Films with (110) faces: mean nearest-neighbour distance and surface energy

The table lists the mean nearest-neighbour distance and surface energy of 7 films with (110) faces, calculated with PET-MAD-S 1.6 in UPET 0.3.1.

```
crystal,crystal structure,film,mean nearest-neighbour distance (Å),surface energy (J/m²)
AlAs(110),zinc blende,8.1 Å,2.430,0.84
CuI(110),zinc blende,6.3 Å,2.539,0.11
WSiGe(110),I4mm,11.6 Å,2.572,1.73
VAl(110),P4/mmm,15.1 Å,2.618,1.92
Hg2TeSe(110),Pmc2_1,11.6 Å,2.678,0.16
CdTe(110),zinc blende,4.6 Å,2.761,0.24
LiAg2Sn(110),Heusler,4.6 Å,2.781,0.64
```

There is no obvious connection here between the mean nearest-neighbour distance and the surface energy.